# Crystals of three elements: formation energy and maximum atomic spin moment

Below are the formation energy and maximum atomic spin moment of 10 crystals of three elements. All values were calculated with PBE in VASP.

```
crystal,structure,formation energy (eV/atom),max. spin moment of an atom (μB)
Fe2CoPt,Amm2,-0.09,2.8
Ti5Mn4Bi4,R3m,0.10,2.5
Nb4Mn2Si5,Ibam,-0.55,2.1
HfAlFe,Amm2,-0.42,1.8
Ni3Cu3Ir2,P2/m,0.08,0.6
HfV2Ni9,R-3m,-0.29,0.5
HfCo3C4,P6_3/m,0.37,0.0
CoSiSb,Pbca,-0.13,0.0
Zr7Ni6B8,P6/m,-0.66,0.0
Zn5Cd6Ni2,I-43m,-0.06,0.0
```

No clear connection between the maximum atomic spin moment and the formation energy can be seen in this table. Taking the 4 crystals that contain nickel separately, their mean maximum atomic spin moment is 0.3 μB, compared with 1.5 μB for the remaining crystals.